Results for crystals of four elements: volume per atom and density

The table below lists the volume per atom and density of 9 crystals of four elements, calculated with PET-OMat-S in UPET. Unlike the other columns, the mean atomic mass comes straight from the formula and not from the calculations.

| crystal | volume per atom (Å³) | mean atomic mass (u) | density (g/cm³) |
|---|---|---|---|
| AlGaIn2Sb4 (P1) | 33.176 | 102 | 5.089 |
| Ta4NbCr3C4 (Pm) | 12.514 | 85 | 11.287 |
| Al2In4Sb3N3 (Cm) | 23.170 | 77 | 5.498 |
| TiRu2MoN2 (P4mm) | 12.017 | 62 | 8.613 |
| TiNbAl2Ru (I4mm) | 15.726 | 59 | 6.247 |
| Mn6SiSnC2 (P4/mmm) | 11.132 | 50 | 7.465 |
| Ga6AsP2N3 (P3m1) | 16.463 | 50 | 5.020 |
| K2Ge2CS (P3m1) | 21.366 | 45 | 3.465 |
| LiTaGeO5 (C2/c) | 12.945 | 43 | 5.460 |

The largest volume per atom in the table belongs to AlGaIn2Sb4 and the smallest volume per atom to Mn6SiSnC2. The volume per atom and the density tend to move in opposite directions in this table, although not every pair of crystals follows the pattern. AlGaIn2Sb4 and K2Ge2CS go against this tendency. The volume per atom is 33.176 Å³ for AlGaIn2Sb4 and 21.366 Å³ for K2Ge2CS, so it is larger for AlGaIn2Sb4, but the density of AlGaIn2Sb4 is higher: 5.089 g/cm³ compared with 3.465 g/cm³. Although the atoms of AlGaIn2Sb4 take up more room than those of K2Ge2CS, they are heavier on average (102 u against 45 u). Since density is mean atomic mass over volume per atom, this explains why AlGaIn2Sb4 has the higher density. If you split the table into the 3 crystals that contain aluminium and the rest, the mean volume per atom is 24.024 Å³ for the first group and 14.406 Å³ for the second.